**Point defects in crystals that contain tungsten: maximum shift of a host atom, defect formation energy and outward shift of the neighbours**

The table below lists the maximum shift of a host atom, defect formation energy and outward shift of the neighbours of 6 point defects in crystals that contain tungsten, all calculated with r2SCAN in the unnamed code.

```
crystal    crystal structure                                                            defect  max. shift of a host atom (Å)  defect formation energy (eV)  mean outward shift of neighbours (Å)
WO3                   P6/mmm                                       W vacancy, cell of 23 atoms                           0.67                         17.30                                 -0.21
Zr2WSi2               P4/mbm                                       W vacancy, cell of 29 atoms                           0.08                          2.03                                  0.05
TaWMoS6                    –         S vacancy (next to 1 Ta and 2 W), sheet, cell of 26 atoms                           0.07                          3.38                                  0.01
W6Mo                    C2/m                W vacancy (next to 1 Mo and 7 W), cell of 27 atoms                           0.04                          3.63                                 -0.02
W2MoSi5Ge                 Cm  Ge-on-Si antisite (next to 1 Mo, 5 Si and 4 W), cell of 27 atoms                           0.03                          0.73                                  0.02
Ti3WC4                  R-3m                  W-on-Ti antisite (site 2 of 2), cell of 32 atoms                           0.03                          1.58                                 -0.01
```

Among the crystals that contain molybdenum, 3 in all, the mean maximum shift of a host atom is 0.05 Å, while the remaining crystals average 0.26 Å. As a rule of thumb for this table, the defect formation energy is higher in crystals whose maximum shift of a host atom is larger. The W vacancy in Zr2WSi2 and the W vacancy in W6Mo go against this. Although the W vacancy in Zr2WSi2 has the larger maximum shift of a host atom of the two, 0.08 Å against 0.04 Å, its defect formation energy is lower, 2.03 eV against 3.63 eV. The defects considered here are neutral, with energies given for atoms exchanged with the pure elements.